**Germanium-doped crystals, distance to the site's neighbours, substitution energy and change in volume per atom**

We ran r2SCAN+D3(BJ)-ATM calculations in the unnamed code for 7 germanium-doped crystals. The table gives the resulting distance to the site's neighbours, substitution energy and change in volume per atom for each of them.

```
crystal    crystal structure                      defect  mean distance to neighbours (Å)  substitution energy (eV)  change in volume (%)
RuO2                P4_2/mnm  Ge-doped, cell of 24 atoms                            1.910                      -1.4                -1.065
HgTe             zinc blende  Ge-doped, cell of 54 atoms                            2.543                       1.8                -0.970
SrGa2Au2                Cmme  Ge-doped, cell of 30 atoms                            2.618                       0.2                -0.007
WSi2                  P6_222  Ge-doped, cell of 27 atoms                            2.636                       0.9                 0.694
ZnCu2SiS4             Pmn2_1  Ge-doped, cell of 32 atoms                            2.236                       1.0                 0.856
Zn2PN3                Cmc2_1  Ge-doped, cell of 36 atoms                            1.834                       3.2                 1.836
MoSe2               P6_3/mmc  Ge-doped, cell of 24 atoms                            2.576                       4.6                 2.394
```

On the whole, a higher substitution energy tends to come with a larger change in volume per atom. Ge-doped HgTe and Ge-doped WSi2 go against this tendency. With a substitution energy of 1.8 eV, Ge-doped HgTe is above Ge-doped WSi2 (0.9 eV), while the change in volume per atom of Ge-doped HgTe, -0.970 %, is smaller than that of Ge-doped WSi2, 0.694 %. Ge-doped MoSe2 has the largest change in volume per atom of all entries (2.394 %), while Ge-doped RuO2 has the smallest (-1.065 %).

Each defect is neutral, and its energy assumes that atoms are exchanged with the pure elements.